Below are the densities of states near the Fermi level of 14 crystals that contain titanium. They come from PBE calculations in CP2K. The crystal structures were relaxed with PBEsol beforehand. The mean atomic mass follows directly from the composition. It is not computed.

| crystal | structure | DOS within 0.2 eV of the Fermi level (states/eV per atom) | mean atomic mass (u) |
|---|---|---|---|
| HfTiN | Cmmm | 0.45 | 80.1 |
| Ca2TiReO6 | Fm-3m | 0.39 | 41.0 |
| TiTa2VC4 | Pmmm | 0.38 | 63.6 |
| ScTiIr4 | F-43m | 0.81 | 143.6 |
| La2ScTiO6 | Fm-3m | 0.35 | 46.7 |
| TiAlAgRu | I-4m2 | 0.66 | 70.9 |
| Hf3TiN2 | Amm2 | 0.44 | 101.9 |
| TiMoB4 | Pmmm | 0.33 | 31.2 |
| ZrTiW3C5 | R3m | 0.43 | 75.1 |
| TiPdGe | P-62m | 0.49 | 75.6 |
| TiCoNiSi6 | Imm2 | 0.48 | 37.1 |
| Ti2W3 | C2/m | 1.08 | 129.5 |
| TiW3CN3 | P3m1 | 0.44 | 81.7 |
| Ba2TiNbS6 | P-3m1 | 0.11 | 60.8 |

The density of states near the Fermi level is highest for Ti2W3, at 1.08 states/eV per atom, and lowest for Ba2TiNbS6, at 0.11 states/eV per atom. Mean atomic mass and density of states near the Fermi level mostly rise together. A higher mean atomic mass usually comes with a higher density of states near the Fermi level. Compare Hf3TiN2 with TiAlAgRu. The mean atomic mass of Hf3TiN2 is higher, at 101.9 u against 70.9 u. But its density of states near the Fermi level is lower, at 0.44 states/eV per atom against 0.66 states/eV per atom.